The table lists 6 crystals of space group Pmm2 with their effective electron mass, minimum direct gap and density. I calculated all values with optB88-vdW in SIESTA. These calculations do not show whether every one of these crystals can be made, and some exist only on paper.

```
crystal    electron mass (mₑ)  minimum direct gap (eV)  density (g/cm³)
Ta2O5                     0.6                    2.597            8.292
ZrHfPb2O6                 0.3                    2.413            8.844
ZrHfGe2O6                 0.5                    1.773            6.004
YScIn2N4                  0.2                    1.209            6.584
CsGeI2Cl                  0.2                    0.788            4.324
CsGeI2Br                  0.5                    0.731            4.556
```

- Crystals with a higher density mostly have a larger minimum direct gap as well, though not in every case.
- Compare ZrHfPb2O6 with Ta2O5: ZrHfPb2O6 has the higher density (8.844 g/cm³ versus 8.292 g/cm³), but a minimum direct gap (2.413 eV) that is smaller than that of Ta2O5 (2.597 eV).
- Mean density: 4.961 g/cm³ for the 3 crystals that contain germanium, 7.907 g/cm³ for all others.